**Calculated minimum direct gaps of crystals that contain gold**

The table below lists the calculated minimum direct gaps of 11 crystals that contain gold, obtained with r2SCAN+rVV10 in VASP. The crystal structures used here had previously been relaxed with PBEsol. Keep in mind that the mean atomic mass follows from the formula alone.

```
crystal       structure  mean atomic mass (u)  minimum direct gap (eV)
AuAsP2O7             C2                    41                    2.704
AuAsP2S7             C2                    51                    1.389
KAuRe2O8            I-4                    61                    1.632
CuAuRe2O8           I-4                    63                    0.885
AuAsP2Se7            C2                    81                    0.890
Rb2Zr2Au2PN3       Fmm2                    82                    0.732
Cs2Zr2Au2PN3       Fmm2                    92                    0.878
Au2GeS3              Cc                    94                    0.367
ScAuSe2            P3m1                   100                    0.184
CsAuBr2Cl            Cm                   105                    0.381
Au8SO3            P-42m                   138                    0.729
```

- As a rule, though not without exceptions, a higher mean atomic mass goes with a smaller minimum direct gap in this table.
- Compare Au8SO3 with Au2GeS3. With 138 u against 94 u, Au8SO3 has the higher mean atomic mass, and still its minimum direct gap is larger: 0.729 eV against 0.367 eV.
- Along AuAsP2O7 2.704 eV, AuAsP2S7 1.389 eV, AuAsP2Se7 0.890 eV, where one element moves down its group, the minimum direct gap goes down with each step.

These calculations say nothing about whether each crystal can be made, and some are known only on paper.